### Calculated formation energy and lattice parameter a of crystals of space group P4mm that contain nitrogen

The following table contains the formation energy and lattice parameter a of 10 crystals of space group P4mm that contain nitrogen. These values were obtained by calculation with r2SCAN, run in the unnamed plane-wave code.

| crystal | formation energy (eV/atom) | a (Å) |
|---|---|---|
| V2CrWN2 | -0.75 | 2.89 |
| Ta2CrWN2 | -0.83 | 3.04 |
| Nb2CrWN2 | -0.84 | 3.05 |
| ZrTiMo2N4 | -1.04 | 3.05 |
| HfTi2RuN4 | -1.32 | 3.09 |
| Hf2Nb2CN3 | -1.41 | 3.17 |
| HfTi2MoN4 | -1.48 | 3.07 |
| HfTiCN | -1.50 | 3.15 |
| ZrTi2NbN4 | -1.70 | 3.10 |
| Th2BrN2Cl | -2.37 | 4.09 |

No crystal in the table exceeded Th2BrN2Cl in lattice parameter a (4.09 Å), and none fell below V2CrWN2 (2.89 Å). Crystals with a larger lattice parameter a tended to have a lower formation energy. Compared with ZrTi2NbN4, Hf2Nb2CN3 had a larger lattice parameter a, 3.17 Å against 3.10 Å, and yet a higher formation energy, -1.41 eV/atom against -1.70 eV/atom, contrary to the tendency. The crystals Ta2CrWN2 and HfTi2MoN4 had nearly the same lattice parameter a (3.04 Å and 3.07 Å) but clearly different values of formation energy (-0.83 eV/atom and -1.48 eV/atom). Along the series V2CrWN2 2.89 Å, Nb2CrWN2 3.05 Å, Ta2CrWN2 3.04 Å, steps down the group did not all move the lattice parameter a in the same direction.